Using VASP, we computed the density, volume per atom and density of states near the Fermi level of 9 crystals that contain antimony at the PBEsol level. The results are listed in the table. Unlike the other columns, the mean atomic mass does not result from the calculations and is obtained from the formula alone. Calculations of this kind do not show whether all of these crystals can be made, and some of them exist only on paper.

```
crystal	structure	mean atomic mass (u)	density (g/cm³)	volume per atom (Å³)	DOS within 0.2 eV of the Fermi level (states/eV per atom)
AlSbAsN	R3m	59.4	4.889	20.179	0.08
GaIn3SbN3	Pm	72.2	6.328	18.957	0.20
BiSbO4	P-4m2	65.8	8.615	12.681	0.29
Sc6AlB2Sb	P4/mmm	44.0	3.771	19.378	0.35
In2Ni2SnSb	P-4m2	97.9	8.279	19.639	0.44
AuSn8Sb	C222	126.8	7.892	26.687	0.48
InAuSb2	P-4m2	138.8	7.326	31.467	0.49
InBiSbAs	R3m	130.1	8.028	26.914	0.57
EuAgSb	P6_3/mmc	127.2	8.406	25.127	1.87
```

In general, the density of states near the Fermi level increases with the mean atomic mass, so that a higher mean atomic mass mostly goes along with a higher density of states near the Fermi level. This trend is not without exceptions. GaIn3SbN3 has a higher mean atomic mass than Sc6AlB2Sb (72.2 u against 44.0 u), yet its density of states near the Fermi level is lower (0.20 states/eV per atom against 0.35 states/eV per atom). The mean atomic mass of AuSn8Sb (126.8 u) is close to that of EuAgSb (127.2 u), while the density of states near the Fermi level of AuSn8Sb (0.48 states/eV per atom) departs clearly from that of EuAgSb (1.87 states/eV per atom).